Band gap and ionisation energy of films that contain aluminium

Each row gives band gap and ionisation energy for one of 7 films that contain aluminium. The values come from HSE06 calculations in the unnamed code. All structures had first been relaxed using r2SCAN.

```
crystal	crystal structure	film	band gap (eV)	ionisation energy (eV)
LaAlO3(11-20)	R-3c	10.7 Å	5.195	7.160
Al3GaP2N2(11-20)	P3m1	3.5 Å	3.584	6.405
GaAlN2(11-20)	R3m	6.3 Å	3.225	6.387
AlN(110)	zinc blende	4.6 Å	2.798	5.833
AlGa2In2Sb5(11-20)	R3m	4.5 Å	1.704	5.270
Al2CuAsSe2(100)	I-4m2	7.9 Å	0.809	4.963
BaAlGeF(101)	P4/nmm	3.9 Å	1.301	3.579
```

In most cases, the crystal with the higher ionisation energy also has the larger band gap. Al2CuAsSe2(100) and BaAlGeF(101) go against this tendency. Al2CuAsSe2(100) has the higher ionisation energy of the two (4.963 eV against 3.579 eV). Yet its band gap is smaller: 0.809 eV against 1.301 eV.